**The band gap and minimum optical phonon frequency of crystals that contain hafnium from calculation**

The following table gives 6 crystals that contain hafnium together with their band gap and minimum optical phonon frequency, as obtained from HSE06 calculations run in the unnamed code.

| crystal | structure | band gap (eV) | min. optical phonon at Γ (cm⁻¹) |
|---|---|---|---|
| HfW2 | cubic Laves | 0.00 | 135.5 |
| HfCu2P2 | P-3m1 | 0.00 | 106.0 |
| HfMo2 | cubic Laves | 0.00 | 146.2 |
| Ba2HfTiO6 | P4/mmm | 3.34 | -304.4 |
| HfSiO4 | F-43m | 6.30 | 54.4 |
| HfO2 | P4_2/nmc | 6.34 | 78.3 |

It helps to split the table in two. Of the crystals, 3 contain oxygen, and their mean band gap is 5.33 eV, whereas the other crystals have a mean of 0.00 eV. Crystals with a larger band gap tend to have a lower minimum optical phonon frequency, although the trend is not strict. Not every pair follows this pattern. Compare HfO2 and Ba2HfTiO6: HfO2 has the larger band gap, 6.34 eV to 3.34 eV, and still its minimum optical phonon frequency, 78.3 cm⁻¹, is higher than the -304.4 cm⁻¹ of Ba2HfTiO6. For newcomers to phonon tables: an imaginary frequency is listed as a negative number. If one appears, the structure cannot be stable in the form that was calculated.